This table collects calculated density and volume per atom for 7 crystals of space group I-4m2 that contain antimony. The calculations were carried out in MACE with MACE-MPA-0. The mean atomic mass in the table is not a calculated result, as it follows directly from the chemical formula.

| crystal | mean atomic mass (u) | density (g/cm³) | volume per atom (Å³) |
|---|---|---|---|
| Ni3Pd3Sb2 | 92.36 | 10.323 | 14.856 |
| In3Sb2As | 110.48 | 5.409 | 33.917 |
| AlSb2AsP2 | 67.90 | 4.163 | 27.083 |
| Al2InSb2As | 81.20 | 4.608 | 29.262 |
| MnCoSb | 78.54 | 7.757 | 16.813 |
| Ga2InSb3 | 103.26 | 5.388 | 31.820 |
| Mg2BiSbN4 | 54.42 | 6.951 | 13.002 |

In3Sb2As comes out with the largest volume per atom in the table, 33.917 Å³, whilst Mg2BiSbN4 has the smallest volume per atom, 13.002 Å³. Broadly speaking, the volume per atom and the mean atomic mass rise together, though there are some exceptions. AlSb2AsP2 goes against this. Its volume per atom is larger than that of Ni3Pd3Sb2 (27.083 Å³ against 14.856 Å³), yet its mean atomic mass is lower (67.90 u against 92.36 u). Averaged over the 3 crystals that contain indium, the volume per atom is 31.666 Å³, compared with 17.938 Å³ for the rest. Calculations of this kind do not show whether all of these crystals can actually be made, and some of them exist only on paper.